Computed effective hole mass and volume per atom of crystals that contain oxygen

Here are the calculated effective hole mass and volume per atom for 19 crystals that contain oxygen, obtained with PBEsol in Quantum ESPRESSO 7.5. The mean atomic masses are taken from the formulas and were not calculated.

```json
[
  {"crystal": "Ti2SnPb3O9", "structure": "Cmmm", "hole mass (mₑ)": 0.491, "mean atomic mass (u)": 65.3, "volume per atom (Å³)": 12.56},
  {"crystal": "Ba3In2O5F2", "structure": "I4/mmm", "hole mass (mₑ)": 0.773, "mean atomic mass (u)": 63.3, "volume per atom (Å³)": 16.49},
  {"crystal": "CaZn3O4", "structure": "Pm-3m", "hole mass (mₑ)": 0.829, "mean atomic mass (u)": 37.5, "volume per atom (Å³)": 10.68},
  {"crystal": "Mg3Zn2O5", "structure": "I4/mmm", "hole mass (mₑ)": 0.841, "mean atomic mass (u)": 28.4, "volume per atom (Å³)": 9.52},
  {"crystal": "MgZnO2", "structure": "P-6m2", "hole mass (mₑ)": 1.005, "mean atomic mass (u)": 30.4, "volume per atom (Å³)": 11.17},
  {"crystal": "Ba4Se3O", "structure": "Pm-3m", "hole mass (mₑ)": 1.168, "mean atomic mass (u)": 100.3, "volume per atom (Å³)": 32.48},
  {"crystal": "CaTi2SnO6", "structure": "Pmm2", "hole mass (mₑ)": 1.187, "mean atomic mass (u)": 35.1, "volume per atom (Å³)": 12.90},
  {"crystal": "CaTiO3", "structure": "R3m", "hole mass (mₑ)": 1.233, "mean atomic mass (u)": 27.2, "volume per atom (Å³)": 11.49},
  {"crystal": "MgWO4", "structure": "Cmcm", "hole mass (mₑ)": 1.430, "mean atomic mass (u)": 45.4, "volume per atom (Å³)": 13.23},
  {"crystal": "Cs2ZnCdO3", "structure": "Pc", "hole mass (mₑ)": 1.686, "mean atomic mass (u)": 70.2, "volume per atom (Å³)": 18.41},
  {"crystal": "LiTaO3", "structure": "R-3c", "hole mass (mₑ)": 1.698, "mean atomic mass (u)": 47.2, "volume per atom (Å³)": 10.52},
  {"crystal": "Li2PbO3", "structure": "Cmc2_1", "hole mass (mₑ)": 1.801, "mean atomic mass (u)": 44.8, "volume per atom (Å³)": 12.45},
  {"crystal": "SrHf2Si6PbO18", "structure": "P312", "hole mass (mₑ)": 1.929, "mean atomic mass (u)": 39.6, "volume per atom (Å³)": 13.61},
  {"crystal": "ZnSiO3", "structure": "R3c", "hole mass (mₑ)": 1.994, "mean atomic mass (u)": 28.3, "volume per atom (Å³)": 8.42},
  {"crystal": "SrHfO3", "structure": "I4/mcm", "hole mass (mₑ)": 2.364, "mean atomic mass (u)": 62.8, "volume per atom (Å³)": 13.50},
  {"crystal": "NaBO2", "structure": "P2_1/c", "hole mass (mₑ)": 2.884, "mean atomic mass (u)": 16.4, "volume per atom (Å³)": 13.21},
  {"crystal": "ScNbO4", "structure": "Pc", "hole mass (mₑ)": 3.562, "mean atomic mass (u)": 33.6, "volume per atom (Å³)": 10.73},
  {"crystal": "LiLa4AuO8", "structure": "Cmmm", "hole mass (mₑ)": 4.173, "mean atomic mass (u)": 63.4, "volume per atom (Å³)": 14.42},
  {"crystal": "BaSc2Si2O8", "structure": "P-3", "hole mass (mₑ)": 5.673, "mean atomic mass (u)": 31.6, "volume per atom (Å³)": 16.44}
]
```

For this set, the mean atomic mass and the effective hole mass appear unrelated. With mean atomic masses of 63.3 u and 63.4 u, Ba3In2O5F2 and LiLa4AuO8 are close in mean atomic mass, yet their effective hole masses of 0.773 mₑ and 4.173 mₑ are not.